# Crystals that contain zinc: band gap, transverse speed of sound and elastic constant C13

This table holds band gap, transverse speed of sound and elastic constant C13 for 6 crystals that contain zinc. The calculations used r2SCAN as implemented in the unnamed code.

```
crystal    structure  band gap (eV)  transverse speed of sound (km/s)  C13 (GPa)
HfZn3Ga3        R-3m            0.0                               2.6      38.33
ZnHgSe2       P6_3mc            0.3                               1.7      39.08
ZnAlGaSe4        I-4            2.5                               2.4      34.74
HfZn3Al3        R-3m            0.0                               3.0      39.36
ZnCu2GeS4      I-42m            0.8                               2.9      67.67
ZnWN2       P6_3/mmc            0.5                               3.3     130.91
```

In this set, the transverse speed of sound does not follow the band gap in any clear way.